# Computed outward shift of the neighbours and maximum shift of a host atom of point defects in crystals that contain tungsten

For 9 point defects in crystals that contain tungsten, outward shift of the neighbours and maximum shift of a host atom were calculated with PBEsol in GPAW and are tabulated below.

```json
[
  {"crystal": "W2Mo3", "crystal structure": "C2/m", "defect": "Mo vacancy (site 1 of 2), cell of 24 atoms", "mean outward shift of neighbours (Å)": -0.02, "max. shift of a host atom (Å)": 0.03},
  {"crystal": "Ta2W2Si5Ge3", "crystal structure": "Pm", "defect": "Ge-on-Si antisite (site 4 of 5), cell of 24 atoms", "mean outward shift of neighbours (Å)": 0.02, "max. shift of a host atom (Å)": 0.03},
  {"crystal": "Cr2WSi6", "crystal structure": "C222", "defect": "Cr-on-W antisite, cell of 36 atoms", "mean outward shift of neighbours (Å)": -0.05, "max. shift of a host atom (Å)": 0.06},
  {"crystal": "W2MoSi6", "crystal structure": "C222", "defect": "W vacancy, cell of 35 atoms", "mean outward shift of neighbours (Å)": -0.08, "max. shift of a host atom (Å)": 0.13},
  {"crystal": "WSi2", "crystal structure": "I4/mmm", "defect": "Si vacancy, cell of 26 atoms", "mean outward shift of neighbours (Å)": -0.01, "max. shift of a host atom (Å)": 0.14},
  {"crystal": "ZnWO4", "crystal structure": "P2/c", "defect": "W-on-Zn antisite, cell of 24 atoms", "mean outward shift of neighbours (Å)": -0.09, "max. shift of a host atom (Å)": 0.14},
  {"crystal": "WTeSe", "crystal structure": "–", "defect": "Se vacancy, sheet, cell of 35 atoms", "mean outward shift of neighbours (Å)": -0.07, "max. shift of a host atom (Å)": 0.18},
  {"crystal": "WMo2Se6", "crystal structure": "–", "defect": "Se-on-Mo antisite (site 1 of 2), sheet, cell of 27 atoms", "mean outward shift of neighbours (Å)": 0.12, "max. shift of a host atom (Å)": 0.20},
  {"crystal": "W3TeS5", "crystal structure": "–", "defect": "W vacancy (next to 6 S), sheet, cell of 26 atoms", "mean outward shift of neighbours (Å)": 0.00, "max. shift of a host atom (Å)": 0.24}
]
```

Outward shift of the neighbours and maximum shift of a host atom show no clear relation in this table. The Se-on-Mo antisite in WMo2Se6 has the largest outward shift of the neighbours (0.12 Å), the W-on-Zn antisite in ZnWO4 the smallest (-0.09 Å).